For 16 crystals that contain cobalt, volume per atom and density were computed with LAMMPS at the MEAM level and are collected below. No calculation enters the mean atomic mass, which is fixed by the formula.

| crystal | structure | volume per atom (Å³) | density (g/cm³) | mean atomic mass (u) |
|---|---|---|---|---|
| Fe4CoNi | Amm2 | 11.629 | 8.116 | 56.83 |
| MnFe2Co2Ni7 | P2/m | 11.252 | 8.552 | 57.95 |
| CoPd | P3m1 | 13.074 | 10.501 | 82.68 |
| MnCo3 | Pmm2 | 11.192 | 8.595 | 57.93 |
| Fe8Co7Ni | P4/mmm | 11.654 | 8.175 | 57.37 |
| V3Co | Pm-3n | 12.923 | 6.803 | 52.94 |
| Al6Co | Immm | 15.069 | 3.476 | 31.55 |
| CoCu3 | Pmmm | 11.771 | 8.802 | 62.39 |
| CoCu | WC type | 11.612 | 8.757 | 61.24 |
| CoPt | P2/m | 13.535 | 15.582 | 127.01 |
| CoPt | P4/mmm | 13.499 | 15.623 | 127.01 |
| CoNi4 | C2/m | 10.968 | 8.894 | 58.74 |
| MnFe2Co2 | Fmm2 | 11.533 | 8.192 | 56.90 |
| CrFe2Co2Ni7 | P-4m2 | 11.210 | 8.547 | 57.70 |
| CoNi3 | Cmmm | 10.977 | 8.888 | 58.75 |
| Fe2Co3Ni | Pmm2 | 11.340 | 8.473 | 57.86 |

Across the set, density spans 3.476 g/cm³ (Al6Co) to 15.623 g/cm³ (CoPt (P4/mmm)). The data show a tendency for mean atomic mass to be higher where density is higher. Compared with CoCu3, CoNi4 has a higher density (8.894 g/cm³ versus 8.802 g/cm³) and yet a lower mean atomic mass (58.74 u versus 62.39 u). Density equals the mean atomic mass divided by the volume per atom. With mass in u and volume in Å³, multiplying by 1.6605 gives g/cm³.